Oxygen-doped crystals that contain nitrogen and their calculated distance to the site's neighbours and change in volume per atom

We consider 6 oxygen-doped crystals that contain nitrogen. Their distance to the site's neighbours and change in volume per atom, given in the table, are results of PBEsol calculations carried out in the unnamed plane-wave code.

<table>
<tr><th>crystal</th><th>crystal structure</th><th>defect</th><th>mean distance to neighbours (Å)</th><th>change in volume (%)</th></tr>
<tr><td>Y3AlN4</td><td>R-3m</td><td>O-doped, cell of 32 atoms</td><td>2.412</td><td>-0.58</td></tr>
<tr><td>ZrHfTiN3</td><td>Imm2</td><td>O-doped, cell of 30 atoms</td><td>2.312</td><td>0.21</td></tr>
<tr><td>Sc3AlInN5</td><td>Cm</td><td>O-doped, cell of 30 atoms</td><td>2.273</td><td>-0.18</td></tr>
<tr><td>Ta3CN2</td><td>Cm</td><td>O-doped, cell of 36 atoms</td><td>2.257</td><td>0.10</td></tr>
<tr><td>Zn3N2</td><td>Ia-3</td><td>O-doped, cell of 40 atoms</td><td>2.209</td><td>0.94</td></tr>
<tr><td>SiGe5N8</td><td>I-4</td><td>O-doped, cell of 28 atoms</td><td>1.928</td><td>1.48</td></tr>
</table>

Of the crystals in the table, O-doped Y3AlN4 has the largest distance to the site's neighbours, at 2.412 Å, and O-doped SiGe5N8 the smallest, at 1.928 Å. The distance to the site's neighbours and the change in volume per atom tend to move in opposite directions: where the distance to the site's neighbours is larger, the change in volume per atom is mostly smaller. One exception is O-doped ZrHfTiN3. Its distance to the site's neighbours of 2.312 Å exceeds the 2.273 Å of O-doped Sc3AlInN5, while its change in volume per atom, at 0.21 %, is larger than that of O-doped Sc3AlInN5, at -0.18 %.